# Crystals of four elements: formation energy, effective electron mass and volume per atom

For 7 crystals of four elements, the table gives the formation energy, effective electron mass and volume per atom. These are calculated values, obtained with PBE in Quantum ESPRESSO 7.5.

```
crystal,structure,formation energy (eV/atom),electron mass (mₑ),volume per atom (Å³)
Li2MgSi2O6,R-3,-2.3756,0.446,10.595
BaSrTi2O6,P4/mmm,-3.1052,0.596,12.642
MgZrTa2O8,Cm,-2.8822,1.448,12.999
BaZr2PbO6,P4/mmm,-2.8645,0.924,14.910
BaSc2B2O7,R32,-2.9705,0.636,17.961
Cs2Sn2Br3Cl3,Amm2,-1.4171,0.202,38.230
Cs2SnPbI6,P4/m,-1.1252,0.171,49.853
```

In most of the table, the formation energy falls as the effective electron mass rises, so that a larger effective electron mass tends to come with a lower formation energy. MgZrTa2O8 and BaSrTi2O6 go against the tendency. Although the effective electron mass of MgZrTa2O8 is larger (1.448 mₑ versus 0.596 mₑ), its formation energy is higher than that of BaSrTi2O6 (-2.8822 eV/atom versus -3.1052 eV/atom). The effective electron mass is largest for MgZrTa2O8, at 1.448 mₑ, and smallest for Cs2SnPbI6, at 0.171 mₑ.